Below you'll find 20 films with (10-10) faces that contain carbon with their work function, density of states near the Fermi level and surface energy. These are calculated values. The method was PBEsol, run in VASP.

| crystal | crystal structure | film | work function (eV) | DOS within 0.2 eV of the Fermi level (states/eV per atom) | surface energy (J/m²) |
|---|---|---|---|---|---|
| V2C(10-10) | CdI2 type | 9.9 Å | 3.295 | 0.861 | 3.580 |
| Nb2C(10-10) | CdI2 type | 13.5 Å | 3.326 | 0.656 | 3.352 |
| Y2CO(10-10) | R-3m | 6.0 Å | 3.449 | 0.469 | 2.196 |
| Hf2TiC3(10-10) | P-3m1 | 8.3 Å | 3.681 | 0.543 | 4.186 |
| Hf3CN2(10-10) | P6_322 | 9.4 Å | 3.821 | 0.517 | 3.363 |
| Hf2CO(10-10) | R-3m | 4.7 Å | 3.860 | 0.467 | 2.600 |
| ScNbC2(10-10) | R-3m | 5.5 Å | 3.903 | 0.723 | 3.814 |
| ZrHf2C3(10-10) | P-3m1 | 8.5 Å | 3.921 | 0.632 | 4.217 |
| TiNbAlC(10-10) | P-3m1 | 8.0 Å | 3.997 | 0.655 | 2.937 |
| TaNb2C3(10-10) | P-3m1 | 5.4 Å | 4.071 | 0.359 | 3.516 |
| TaNbC2(10-10) | R-3m | 5.4 Å | 4.196 | 0.387 | 3.583 |
| Nb2CN(10-10) | R-3m | 5.4 Å | 4.265 | 0.462 | 2.928 |
| Ta2GaC(10-10) | P6_3/mmc | 10.7 Å | 4.288 | 0.490 | 3.107 |
| TaVC2(10-10) | R-3m | 5.3 Å | 4.335 | 0.495 | 3.610 |
| VMoC2(10-10) | R-3m | 5.2 Å | 4.437 | 0.613 | 2.999 |
| TaC(10-10) | P6_3mc | 14.7 Å | 4.798 | 0.359 | 2.264 |
| Si2C(10-10) | P-3m1 | 11.1 Å | 4.812 | 0.218 | 1.294 |
| Si2GeC(10-10) | P6_3mc | 11.8 Å | 5.014 | 0.266 | 0.445 |
| LiC6(10-10) | P6/mmm | 7.5 Å | 5.566 | 0.310 | 4.051 |
| SiC(10-10) | NiAs type | 7.4 Å | 6.066 | 0.413 | 3.271 |

The highest density of states near the Fermi level belongs to V2C(10-10), with 0.861 states/eV per atom. The lowest belongs to Si2C(10-10), with 0.218 states/eV per atom. Work function and density of states near the Fermi level mostly move in opposite directions. Where the work function is larger, the density of states near the Fermi level is usually lower. Compare TiNbAlC(10-10) with Y2CO(10-10). TiNbAlC(10-10) has the larger work function of the two, 3.997 eV against 3.449 eV. Its density of states near the Fermi level is still higher, 0.655 states/eV per atom against 0.469 states/eV per atom.